This table collects the calculated outward shift of the neighbours and maximum shift of a host atom of 12 point defects in crystals that contain tungsten. All values come from EAM calculations carried out in LAMMPS.

```
crystal  crystal structure                                                                 defect  mean outward shift of neighbours (Å)  max. shift of a host atom (Å)
AgW3                  P2/m                                           Ag vacancy, cell of 23 atoms                                 -0.02                           0.11
Ta8W                I4/mmm                             Ta vacancy (8-fold site), cell of 26 atoms                                 -0.04                           0.08
W3Mo5                 Pmmm                             Mo vacancy (site 2 of 4), cell of 31 atoms                                 -0.05                           0.08
TaW6Mo                P2/m                                           Ta vacancy, cell of 31 atoms                                 -0.06                           0.08
TaWMo2             Heusler                                           Mo vacancy, cell of 31 atoms                                 -0.07                           0.07
CuPt2W              P4/mmm                                    Cu-on-Pt antisite, cell of 32 atoms                                 -0.03                           0.04
TiW7                  P2/m                       Ti-on-W antisite (site 2 of 4), cell of 32 atoms                                  0.00                           0.04
Ta2W                P4/mmm                      W-on-Ta antisite (next to 8 Ta), cell of 24 atoms                                  0.00                           0.04
Ta3WMo2               Amm2                      Ta-on-Mo antisite (8-fold site), cell of 24 atoms                                 -0.01                           0.03
ZrW2              I4_1/amd  Zr vacancy, −2.4% biaxial strain in the (001) plane, cell of 23 atoms                                  0.00                           0.03
W2Mo             CdI2 type                                     Mo-on-W antisite, cell of 27 atoms                                  0.00                           0.01
WMo8                I4/mmm              W-on-Mo antisite (next to 6 Mo and 2 W), cell of 27 atoms                                  0.00                           0.01
```

Where the outward shift of the neighbours is larger, the maximum shift of a host atom is generally smaller. The tendency does not hold for the Ag vacancy in AgW3 and the Mo vacancy in TaWMo2. Here the crystal with the larger outward shift of the neighbours, the Ag vacancy in AgW3 (-0.02 Å against -0.07 Å), has the larger maximum shift of a host atom (0.11 Å against 0.07 Å).